This table gives calculated band gaps for 10 crystals of three elements. The calculations used G0W0@PBEsol and were run in VASP 6.6.1. Relaxation of the structures was done separately, with PBEsol. The mean atomic mass comes straight from the formula, not from the calculations.

```
crystal   structure  band gap (eV)  mean atomic mass (u)
Zr3TiO8       P-43m           5.34                    37
MgZnTe2       P-4m2           2.56                    86
ScInN2        P-3m1           1.63                    47
NbAlO4        P-4m2           3.70                    31
HfTiO4       I4_1/a           5.13                    48
RbAuSe         Cmcm           2.84                   120
Zr2HfO6          C2           6.28                    51
NaRhO2         R-3m           2.46                    39
Na2Be3S4      P-6m2           4.07                    22
CaLiAs        P-6m2           0.77                    41
```

In this set, the mean atomic mass and the band gap seem to vary independently of each other. Averaged over the 5 crystals that contain oxygen, the band gap is 4.58 eV. For the others it is 2.37 eV.